Calculated outward shift of the neighbours, maximum gap near the Fermi level and maximum shift of a host atom of gallium vacancies

The outward shift of the neighbours, maximum gap near the Fermi level and maximum shift of a host atom given here for 11 gallium vacancies are results of PBEsol calculations run in the unnamed code.

```
crystal     crystal structure                                                                 defect  mean outward shift of neighbours (Å)  max. gap near the Fermi level (eV)  max. shift of a host atom (Å)
Al3Ga4As7                 R3m                             Ga vacancy (site 3 of 4), cell of 55 atoms                                  −0.3                                0.46                          0.373
AlGa4As5                  R3m                             Ga vacancy (site 1 of 4), cell of 39 atoms                                  −0.2                                0.45                          0.365
Al2Ga2As3P              P-4m2  Ga vacancy, +0.5% biaxial strain in the (001) plane, cell of 31 atoms                                  −0.2                                0.95                          0.267
Al2Ga3As5                 R3m                             Ga vacancy (site 3 of 3), cell of 39 atoms                                  −0.2                                0.58                          0.300
GaP                      R-3m                                           Ga vacancy, cell of 27 atoms                                   0.0                                0.21                          0.512
AlGa3O6                    Cm                             Ga vacancy (site 3 of 3), cell of 29 atoms                                   0.1                                2.53                          0.204
Sc3Ga2InN6                 Cm                             Ga vacancy (site 2 of 2), cell of 23 atoms                                   0.1                                1.47                          0.192
Lu3GaO6                   R-3                             Ga vacancy (site 2 of 2), cell of 39 atoms                                   0.2                                3.72                          0.183
ScAl3Ga2N6                 Cm                             Ga vacancy (site 1 of 2), cell of 35 atoms                                   0.2                                2.40                          0.272
ScGaCu2O4               P-3m1                                           Ga vacancy, cell of 31 atoms                                   0.2                                1.70                          0.223
GaInN2                  P-4m2  Ga vacancy, −0.5% biaxial strain in the (001) plane, cell of 31 atoms                                   0.3                                0.22                          0.321
```

The maximum gap near the Fermi level ranges from 0.21 eV for the Ga vacancy in GaP to 3.72 eV for the Ga vacancy in Lu3GaO6. Most crystals with a larger maximum gap near the Fermi level show a smaller maximum shift of a host atom. An exception appears when the Ga vacancy in Al3Ga4As7 is compared with the Ga vacancy in GaInN2. With a maximum gap near the Fermi level of 0.46 eV against 0.22 eV, the Ga vacancy in Al3Ga4As7 has the larger maximum gap near the Fermi level, while its maximum shift of a host atom (0.373 Å) is larger than that of the Ga vacancy in GaInN2 (0.321 Å). The Ga vacancy in ScAl3Ga2N6 and the Ga vacancy in Sc3Ga2InN6 also depart from the tendency. Although the Ga vacancy in ScAl3Ga2N6 has the larger maximum gap near the Fermi level of the two (2.40 eV against 1.47 eV), its maximum shift of a host atom of 0.272 Å is larger than the 0.192 Å found for the Ga vacancy in Sc3Ga2InN6. Averaged over the 3 crystals that contain oxygen, the maximum gap near the Fermi level is 2.65 eV. The remaining crystals average 0.84 eV.